Crystals that contain manganese compared by maximum atomic spin moment, mean nearest-neighbour distance and degree of spin polarisation near the Fermi level

Listed below are 12 crystals that contain manganese together with their maximum atomic spin moment, mean nearest-neighbour distance and degree of spin polarisation near the Fermi level, as calculated in the unnamed plane-wave code at the HSE06 level.

| crystal | structure | max. spin moment of an atom (μB) | mean nearest-neighbour distance (Å) | degree of spin polarisation (%) |
|---|---|---|---|---|
| Sr2MnO3 | Immm | 3.307 | 2.1355 | 4.5 |
| MnCo2Ge | Heusler | 3.632 | 2.4774 | 24.0 |
| Mn4C3O | R-3m | 3.707 | 2.0896 | 67.6 |
| MnCo5Ni2 | I4/mmm | 3.848 | 2.5538 | 8.8 |
| MnCoIrGe | F-43m | 3.867 | 2.5819 | 43.1 |
| MnCoRhGe | F-43m | 3.956 | 2.5743 | 27.6 |
| MnFe7 | Fm-3m | 3.970 | 2.6535 | 48.7 |
| MnCo5Pt2 | I4/mmm | 4.078 | 2.6517 | 29.6 |
| MnCoPtGe | F-43m | 4.133 | 2.6286 | 72.2 |
| MnNi4Ge3 | Im-3m | 4.209 | 2.5192 | 3.0 |
| MnAlCu2 | Heusler | 4.266 | 2.6042 | 21.4 |
| MnCoAuGe | F-43m | 4.329 | 2.7190 | 31.9 |

The mean nearest-neighbour distance ranges from 2.0896 Å for Mn4C3O up to 2.7190 Å for MnCoAuGe. The maximum atomic spin moment and the mean nearest-neighbour distance tend to rise together: a larger maximum atomic spin moment mostly goes with a larger mean nearest-neighbour distance. Compare MnNi4Ge3 with MnCoIrGe. The maximum atomic spin moment is 4.209 μB for MnNi4Ge3 and 3.867 μB for MnCoIrGe, so MnNi4Ge3 has the larger maximum atomic spin moment, but its mean nearest-neighbour distance is smaller: 2.5192 Å against 2.5819 Å.